# Point defects in crystals that contain silicon: gap between filled and empty levels and maximum atomic spin moment

Below are the gap between filled and empty levels and maximum atomic spin moment of 9 point defects in crystals that contain silicon, each obtained from a PBE+D3 calculation in VASP. Structures: relaxed with PBEsol before these calculations.

```
crystal   crystal structure                                      defect  gap between filled and empty levels (eV)  max. spin moment of an atom (μB)
Si3Ge3N8                 R3  N vacancy (next to 3 Ge), cell of 27 atoms                                     0.000                             0.116
SiGeO4                   C2                  Ga-doped, cell of 36 atoms                                     0.017                             0.164
SiO2                 P3_221                  Al-doped, cell of 54 atoms                                     0.049                             0.151
Si2N2O               Cmc2_1                Si vacancy, cell of 29 atoms                                     0.186                             0.606
Si2GeN4              P2_1/m                   O-doped, cell of 28 atoms                                     0.232                             0.320
Si3N4                 I-43d                  Ge-doped, cell of 28 atoms                                     0.292                             0.288
Si2GeO6                  C2                Ge vacancy, cell of 35 atoms                                     0.329                             0.738
Si5GeN8                  Pm                   C-doped, cell of 28 atoms                                     0.621                             0.368
Si3GeO8                  C2  Si vacancy (site 2 of 2), cell of 47 atoms                                     0.672                             0.741
```

A larger maximum atomic spin moment mostly goes with a larger gap between filled and empty levels in this table. One case against the trend: for the Si vacancy in Si2N2O the maximum atomic spin moment is 0.606 μB and the gap between filled and empty levels is 0.186 eV, for Ge-doped Si3N4 the maximum atomic spin moment is 0.288 μB and the gap between filled and empty levels is 0.292 eV. The larger maximum atomic spin moment here comes with the smaller gap between filled and empty levels. The Ge vacancy in Si2GeO6 (0.738 μB) and the Si vacancy in Si3GeO8 (0.741 μB) match in maximum atomic spin moment. Their gap between filled and empty levels differs: 0.329 eV for the Ge vacancy in Si2GeO6, 0.672 eV for the Si vacancy in Si3GeO8.